The following 15 crystals that contain vanadium are shown with maximum atomic spin moments. The calculations used RPBE and were run in GPAW 26.7.0. The structures were relaxed with PBE before these calculations. Unlike the other values, the mean atomic mass follows directly from the formula.

| crystal | max. spin moment of an atom (μB) | mean atomic mass (u) |
|---|---|---|
| V3Ga (Pm-3n) | 0.14 | 55.6 |
| V3C2F (P-4m2) | 0.71 | 32.6 |
| VSi5C6 (P3m1) | 0.72 | 22.0 |
| TaVSe5 (I4mm) | 0.90 | 89.5 |
| V4GeS8 (F-43m) | 0.92 | 41.0 |
| TiVO4 (Cmmm) | 0.95 | 27.1 |
| VCo2Sn (Heusler) | 1.06 | 71.9 |
| TiNbV2O8 (Pm) | 1.42 | 30.9 |
| TiV2WO8 (Pm) | 1.53 | 38.5 |
| VWSb2 (P-3m1) | 1.62 | 119.6 |
| YV3O6 (R3) | 1.86 | 33.8 |
| VO (I4/mmm) | 2.06 | 33.5 |
| Mg7V (Fm-3m) | 2.43 | 27.6 |
| Li2V3MnO8 (R3m) | 4.07 | 25.0 |
| V3MnAg2O8 (R3m) | 4.21 | 39.4 |

Knowing the mean atomic mass of a crystal here says little about its maximum atomic spin moment. The maximum atomic spin moment is largest for V3MnAg2O8 (4.21 μB) and smallest for V3Ga (0.14 μB). The table can be split by whether the crystals contain oxygen. The 7 that do have a mean maximum atomic spin moment of 2.30 μB. The others have a mean of 1.06 μB.